The table below gives the band gap and effective hole mass of 13 sheets that contain selenium. All values were obtained from LDA calculations carried out in VASP 6.6.1. Structural relaxation had been performed separately, using PBE+D3(BJ), before the properties were calculated.

```
crystal           form  band gap (eV)  hole mass (mₑ)
GaInSeS   single layer           1.20           0.273
ZrSnSe3S      2 layers           0.52           0.281
As2Se3        3 layers           0.93           0.348
As4Se3S3      2 layers           0.77           0.390
W2SeS3    single layer           1.81           0.442
InBiSe3       2 layers           0.72           0.452
HfPtSe3S      2 layers           0.43           0.527
MoSe2         5 layers           0.68           0.880
W3Se2S4       2 layers           1.19           0.967
WMoSe3S       4 layers           0.51           1.031
GaSe          3 layers           1.05           1.637
GaTlTeSe  single layer           1.17           3.349
InSe      single layer           1.53           3.715
```

InSe shows the largest effective hole mass (3.715 mₑ) and GaInSeS the smallest (0.273 mₑ). Within this set, the band gap does not vary with the effective hole mass in any systematic way. Crystals that contain sulfur, of which there are 7, show a mean effective hole mass of 0.559 mₑ, against 1.730 mₑ for the rest of the table.